# Band gap, effective electron mass and mean nearest-neighbour distance of crystals that contain yttrium

We calculate the band gap, effective electron mass and mean nearest-neighbour distance of 11 crystals that contain yttrium with PBEsol, using the unnamed plane-wave code, and collect the results below. The formula alone sets the mean atomic mass, so this column is not a calculated result.

```json
[
  {"crystal": "YAl2GaN4 (Pm)", "mean atomic mass (u)": 33.58, "band gap (eV)": 2.061, "electron mass (mₑ)": 0.260, "mean nearest-neighbour distance (Å)": 1.9308},
  {"crystal": "YScGa2O6 (R3)", "mean atomic mass (u)": 36.93, "band gap (eV)": 3.511, "electron mass (mₑ)": 0.387, "mean nearest-neighbour distance (Å)": 2.0091},
  {"crystal": "LaYAl2O6 (P-3m1)", "mean atomic mass (u)": 37.78, "band gap (eV)": 3.458, "electron mass (mₑ)": 0.396, "mean nearest-neighbour distance (Å)": 1.9434},
  {"crystal": "Y2AlGa2N5 (I-4m2)", "mean atomic mass (u)": 41.43, "band gap (eV)": 0.885, "electron mass (mₑ)": 0.216, "mean nearest-neighbour distance (Å)": 2.0228},
  {"crystal": "LaY2ScO6 (P3m1)", "mean atomic mass (u)": 45.77, "band gap (eV)": 3.532, "electron mass (mₑ)": 1.317, "mean nearest-neighbour distance (Å)": 2.2410},
  {"crystal": "KYPdO3 (Imm2)", "mean atomic mass (u)": 47.07, "band gap (eV)": 0.811, "electron mass (mₑ)": 0.474, "mean nearest-neighbour distance (Å)": 2.1043},
  {"crystal": "Y2ScAg3O6 (C2/m)", "mean atomic mass (u)": 53.53, "band gap (eV)": 2.424, "electron mass (mₑ)": 0.601, "mean nearest-neighbour distance (Å)": 2.0822},
  {"crystal": "Y4Cu4Se3SO4 (I4mm)", "mean atomic mass (u)": 58.92, "band gap (eV)": 1.383, "electron mass (mₑ)": 0.254, "mean nearest-neighbour distance (Å)": 2.3097},
  {"crystal": "YCuSeO (P4/nmm)", "mean atomic mass (u)": 61.86, "band gap (eV)": 1.317, "electron mass (mₑ)": 0.230, "mean nearest-neighbour distance (Å)": 2.3500},
  {"crystal": "La2LuYO6 (Pm)", "mean atomic mass (u)": 63.77, "band gap (eV)": 3.894, "electron mass (mₑ)": 1.294, "mean nearest-neighbour distance (Å)": 2.2534},
  {"crystal": "YPtSb (half-Heusler)", "mean atomic mass (u)": 135.25, "band gap (eV)": 0.345, "electron mass (mₑ)": 0.048, "mean nearest-neighbour distance (Å)": 2.8276}
]
```

La2LuYO6 has the largest band gap in the table, at 3.894 eV, and YPtSb the smallest, at 0.345 eV. The effective electron mass and the band gap mostly increase together across the table. KYPdO3 and YAl2GaN4 go the other way. KYPdO3 has the larger effective electron mass, 0.474 mₑ against 0.260 mₑ, and still its band gap is smaller, 0.811 eV against 2.061 eV. Splitting the table, the 3 crystals that contain lanthanum give a mean band gap of 3.628 eV, the remaining ones 1.592 eV.

PBEsol usually gives band gaps smaller than the measured values.